For 11 crystals of space group Pnnm I have computed the volume per atom, density, maximum zone-centre phonon frequency without LO shift and minimum optical phonon frequency with PET-OMat-S, using UPET. The results are collected in the table below.

```json
[
  {"crystal": "NiCuGe2", "volume per atom (Å³)": 14.9, "density (g/cm³)": 7.5, "max. phonon at Γ, no LO shift (cm⁻¹)": 299, "min. optical phonon at Γ (cm⁻¹)": 54},
  {"crystal": "CuPtSn2", "volume per atom (Å³)": 20.0, "density (g/cm³)": 10.3, "max. phonon at Γ, no LO shift (cm⁻¹)": 234, "min. optical phonon at Γ (cm⁻¹)": 45},
  {"crystal": "IrTe2", "volume per atom (Å³)": 24.7, "density (g/cm³)": 10.0, "max. phonon at Γ, no LO shift (cm⁻¹)": 191, "min. optical phonon at Γ (cm⁻¹)": 63},
  {"crystal": "PtAs2", "volume per atom (Å³)": 19.3, "density (g/cm³)": 9.9, "max. phonon at Γ, no LO shift (cm⁻¹)": 267, "min. optical phonon at Γ (cm⁻¹)": 89},
  {"crystal": "Pt2B", "volume per atom (Å³)": 13.3, "density (g/cm³)": 16.7, "max. phonon at Γ, no LO shift (cm⁻¹)": 595, "min. optical phonon at Γ (cm⁻¹)": 73},
  {"crystal": "FeHSe2", "volume per atom (Å³)": 14.1, "density (g/cm³)": 6.3, "max. phonon at Γ, no LO shift (cm⁻¹)": 962, "min. optical phonon at Γ (cm⁻¹)": 135},
  {"crystal": "FeAs2", "volume per atom (Å³)": 15.3, "density (g/cm³)": 7.4, "max. phonon at Γ, no LO shift (cm⁻¹)": 310, "min. optical phonon at Γ (cm⁻¹)": 123},
  {"crystal": "RhTe2", "volume per atom (Å³)": 24.4, "density (g/cm³)": 8.1, "max. phonon at Γ, no LO shift (cm⁻¹)": 180, "min. optical phonon at Γ (cm⁻¹)": 68},
  {"crystal": "MoTe2", "volume per atom (Å³)": 24.3, "density (g/cm³)": 8.0, "max. phonon at Γ, no LO shift (cm⁻¹)": 231, "min. optical phonon at Γ (cm⁻¹)": 81},
  {"crystal": "FeSb2", "volume per atom (Å³)": 20.4, "density (g/cm³)": 8.1, "max. phonon at Γ, no LO shift (cm⁻¹)": 270, "min. optical phonon at Γ (cm⁻¹)": 89},
  {"crystal": "NiAs2", "volume per atom (Å³)": 16.6, "density (g/cm³)": 7.0, "max. phonon at Γ, no LO shift (cm⁻¹)": 286, "min. optical phonon at Γ (cm⁻¹)": 123}
]
```

On the whole, crystals with a higher minimum optical phonon frequency have a lower density, although there are exceptions. Consider PtAs2 and NiCuGe2. The minimum optical phonon frequency is 89 cm⁻¹ for PtAs2 and 54 cm⁻¹ for NiCuGe2, so PtAs2 has the higher minimum optical phonon frequency. Its density, however, is higher: 9.9 g/cm³, as against 7.5 g/cm³. Pt2B and IrTe2 also run against the tendency: the minimum optical phonon frequency is 73 cm⁻¹ for Pt2B and 63 cm⁻¹ for IrTe2, yet the density is 16.7 g/cm³ for Pt2B and 10.0 g/cm³ for IrTe2, so the density of Pt2B is higher. No crystal in the table exceeds FeHSe2 in minimum optical phonon frequency (135 cm⁻¹), and none falls below CuPtSn2 (45 cm⁻¹). The mean minimum optical phonon frequency is 116 cm⁻¹ for the 3 crystals that contain iron and 74 cm⁻¹ for all the others.